For 12 single layers, the density of states near the Fermi level and maximum atomic spin moment were computed with PBEsol, using GPAW 26.7.0. The results are given in the table. We took the structures as relaxed with PBE and did not relax them again.

\begin{tabular}{lrr}
\hline
crystal & DOS within 0.2 eV of the Fermi level (states/eV per atom) & max. spin moment of an atom (μB) \\
\hline
Fe2GePbI2 & 0.8 & 2.73 \\
Cr2SeS2 & 0.7 & 2.79 \\
VMoSe4 & 0.7 & 0.04 \\
TiVS4 & 0.6 & 0.62 \\
ZrVS4 & 0.6 & 0.97 \\
ZrTiVS6 & 0.5 & 0.92 \\
HfVS4 & 0.5 & 1.00 \\
VSnS4 & 0.4 & 0.73 \\
VSn2S6 & 0.4 & 0.95 \\
Mg3CuCl8 & 0.4 & 0.50 \\
VMo2S6 & 0.3 & 0.32 \\
MnAlGaSe4 & 0.3 & 3.93 \\
\hline
\end{tabular}

Of all the crystals listed, MnAlGaSe4 has the largest maximum atomic spin moment, at 3.93 μB. The smallest value belongs to VMoSe4, at 0.04 μB. For this set of crystals, the density of states near the Fermi level does not follow the maximum atomic spin moment in any obvious way.